For 13 crystals of space group C2, the Poisson's ratio, minimum optical phonon frequency and maximum zone-centre phonon frequency without LO shift were calculated with PET-OMAD-S using UPET. The results are given in the table below.

\begin{tabular}{lrrr}
\hline
crystal & Poisson's ratio & min. optical phonon at Γ (cm⁻¹) & max. phonon at Γ, no LO shift (cm⁻¹) \\
\hline
Cu2IN & 0.4243 & 30 & 739 \\
Hg6TeSe3S2 & 0.3781 & 15 & 253 \\
In4SeS5 & 0.3581 & 56 & 327 \\
NaLiGe2 & 0.3336 & 36 & 410 \\
W3Mo5 & 0.3323 & 104 & 251 \\
Mg2Cd2P2BrCl & 0.3305 & 47 & 377 \\
Li2In2Te3S & 0.3127 & 49 & 376 \\
Nb6As5P & 0.2899 & 105 & 349 \\
Zn4SiSn3As8 & 0.2882 & 43 & 371 \\
Nb3AsP2 & 0.2811 & 117 & 379 \\
ZrHf3Ta2N6 & 0.2672 & 116 & 650 \\
GeSeS & 0.2346 & 76 & 328 \\
Sc6AlGaN8 & 0.2235 & 136 & 669 \\
\hline
\end{tabular}

The Poisson's ratio tended to be lower where the minimum optical phonon frequency was higher, with some exceptions. An exception was W3Mo5, whose minimum optical phonon frequency of 104 cm⁻¹ exceeded the 43 cm⁻¹ of Zn4SiSn3As8, while its Poisson's ratio of 0.3323 was higher than the 0.2882 of Zn4SiSn3As8. The Poisson's ratio was highest for Cu2IN (0.4243) and lowest for Sc6AlGaN8 (0.2235).